## Crystals of space group F-43m that contain oxygen compared by density and Young's modulus

The rows hold 11 crystals of space group F-43m that contain oxygen. Their density and Young's modulus are calculated values, obtained with PBE in GPAW 26.7.0.

| crystal | density (g/cm³) | Young's modulus (GPa) |
|---|---|---|
| CaMgRh4O8 | 5.8 | 107 |
| MgZnIn4O8 | 6.1 | 153 |
| Mg4SnPbO8 | 5.5 | 155 |
| HfSiO4 | 3.2 | 60 |
| SnSiO4 | 2.6 | 62 |
| BaSrHfTiO6 | 6.7 | 247 |
| MgZnAl4O8 | 3.9 | 251 |
| BaSrMgWO6 | 6.6 | 191 |
| SiPbO4 | 3.3 | 21 |
| TiSiO4 | 1.8 | 71 |
| ZrSiO4 | 2.1 | 56 |

The Young's modulus ranges from 21 GPa for SiPbO4 to 251 GPa for MgZnAl4O8. Where the Young's modulus is higher, the density is mostly higher too. Exceptions exist. Take TiSiO4: its Young's modulus, 71 GPa, is higher than that of SiPbO4, 21 GPa. Yet its density, 1.8 g/cm³, is lower than that of SiPbO4, 3.3 g/cm³. A further exception: MgZnAl4O8 has a higher Young's modulus than MgZnIn4O8 (251 GPa vs. 153 GPa), but its density is lower (3.9 g/cm³ vs. 6.1 g/cm³). Down one group of the periodic table: TiSiO4 71 GPa, ZrSiO4 56 GPa, HfSiO4 60 GPa. The Young's modulus does not change in one direction throughout. The mean Young's modulus is 54 GPa for the 5 crystals that contain silicon, and 184 GPa for the rest.